## Results for crystals of four elements: maximum atomic spin moment, mean nearest-neighbour distance and degree of spin polarisation near the Fermi level

The table lists the maximum atomic spin moment, mean nearest-neighbour distance and degree of spin polarisation near the Fermi level of 7 crystals of four elements, calculated with PBEsol in SIESTA 5.4.2.

| crystal | max. spin moment of an atom (μB) | mean nearest-neighbour distance (Å) | degree of spin polarisation (%) |
|---|---|---|---|
| Cs2NaVCl6 (Fm-3m) | 1.95 | 2.658 | 100.00 |
| Mn2FePd4Pt (Pmm2) | 3.85 | 2.649 | 35.29 |
| Fe3NiPdPt (Pmm2) | 2.94 | 2.512 | 46.20 |
| MnFeCo3Ni3 (R-3m) | 2.79 | 2.462 | 13.18 |
| LaV2BiO6 (R32) | 1.63 | 2.062 | 91.77 |
| LaFe2BiO6 (R32) | 2.76 | 2.040 | 62.14 |
| Mn6ZnGeC2 (P4/mmm) | 2.18 | 2.036 | 43.43 |

Where the maximum atomic spin moment is larger, the degree of spin polarisation near the Fermi level is mostly lower. Cs2NaVCl6 and LaV2BiO6 depart from this. Cs2NaVCl6 has the larger maximum atomic spin moment (1.95 μB against 1.63 μB), yet its degree of spin polarisation near the Fermi level is higher (100.00 % against 91.77 %). The degree of spin polarisation near the Fermi level ranges from 13.18 % for MnFeCo3Ni3 to 100.00 % for Cs2NaVCl6.